# Density, volume per atom and shear modulus of crystals of space group F-43m

The following table summarizes the density, volume per atom and shear modulus of 6 crystals of space group F-43m, as calculated with CP2K at the rev-vdW-DF2 level.

\begin{tabular}{lrrr}
\hline
crystal & density (g/cm³) & volume per atom (Å³) & shear modulus (GPa) \\
\hline
TaW2Mo & 16.49 & 16.223 & 124.1 \\
TaNbW2 & 15.93 & 16.721 & 78.4 \\
Li2AlAg & 3.95 & 15.629 & 27.7 \\
HfSiO4 & 3.25 & 23.032 & 21.0 \\
Li2InAg & 5.50 & 17.851 & 18.6 \\
SnSiO4 & 2.57 & 22.692 & 11.0 \\
\hline
\end{tabular}

The shear modulus ranges from 11.0 GPa for SnSiO4 to 124.1 GPa for TaW2Mo. A tendency for the shear modulus to be higher in crystals whose density is higher can be seen in the table. A deviation is observed for Li2InAg compared with Li2AlAg. Its density is higher (5.50 g/cm³ against 3.95 g/cm³), but its shear modulus (18.6 GPa) is lower than that of Li2AlAg (27.7 GPa).